**Computed change in volume per atom and distance to the site's neighbours for point defects in crystals that contain gallium**

For 10 point defects in crystals that contain gallium, the table lists the change in volume per atom and distance to the site's neighbours as computed with CHGNet 0.3.0. I ran all calculations in the chgnet package.

<table>
<tr><th>crystal</th><th>crystal structure</th><th>defect</th><th>change in volume (%)</th><th>mean distance to neighbours (Å)</th></tr>
<tr><td>GaInSbAs</td><td>R3m</td><td>25% Zn, +1.5% biaxial strain in the (0001) plane</td><td>−0.686</td><td>2.59</td></tr>
<tr><td>GaAlP2</td><td>P3m1</td><td>4.17% Se</td><td>0.395</td><td>2.58</td></tr>
<tr><td>GaP</td><td>zinc blende</td><td>12.5% Se</td><td>1.942</td><td>2.52</td></tr>
<tr><td>Ga2AsP</td><td>Cm</td><td>25% S</td><td>0.459</td><td>2.47</td></tr>
<tr><td>AlGa2As3</td><td>Cmc2_1</td><td>S-doped, cell of 24 atoms</td><td>−1.135</td><td>2.46</td></tr>
<tr><td>AlGa2In2P5</td><td>R3m</td><td>Ru-doped, cell of 30 atoms</td><td>−1.367</td><td>2.28</td></tr>
<tr><td>GaInO3</td><td>R32</td><td>16.7% N</td><td>1.264</td><td>2.11</td></tr>
<tr><td>Ga2InN3</td><td>P3m1</td><td>Fe-doped, cell of 24 atoms</td><td>0.063</td><td>1.96</td></tr>
<tr><td>Al7GaN8</td><td>Pm</td><td>12.5% C</td><td>2.661</td><td>1.95</td></tr>
<tr><td>GaN</td><td>zinc blende</td><td>3.7% Cr</td><td>0.214</td><td>1.93</td></tr>
</table>

The change in volume per atom does not follow the distance to the site's neighbours in any clear way here. The 3 crystals that contain arsenic have a mean change in volume per atom of −0.454 %, against 0.739 % for the rest.